## Calculated electron affinity and ionisation energy for films that contain iodine

For 11 films that contain iodine, the table gives electron affinity and ionisation energy. Everything in it was computed with SCAN in VASP. The atomic positions and cells were relaxed with PBEsol first, and the calculations here were run on those structures.

```
crystal	crystal structure	film	electron affinity (eV)	ionisation energy (eV)
CsI(110)	rock salt	13.5 Å	1.25	5.353
KI(001)	rock salt	17.5 Å	1.27	5.957
Na4H2ICl(11-20)	–	7 Å, I at the surface	1.66	5.546
KIO3(010)	P2_1/m	12.7 Å	2.65	6.387
LiIO3(10-10)	P6_3	18.7 Å	2.92	6.757
Mg3H2I2Cl2(100)	–	7 Å, I at the surface	3.03	5.900
Mg2AsI(11-20)	P3m1	8.2 Å	3.38	5.072
InI(001)	Cmcm	14.1 Å	3.49	5.341
Cs2ZrI6(111)	Fm-3m	6.7 Å	3.64	5.960
CsI3(010)	Pnma	6.8 Å	3.75	5.978
Cd2P3I(001)	C2/c	11.1 Å	4.98	5.108
```

The electron affinity and the ionisation energy don't appear to be related in any obvious way here. Of all the crystals listed, LiIO3(10-10) has the highest ionisation energy and Mg2AsI(11-20) the lowest ionisation energy: 6.757 eV and 5.072 eV, respectively.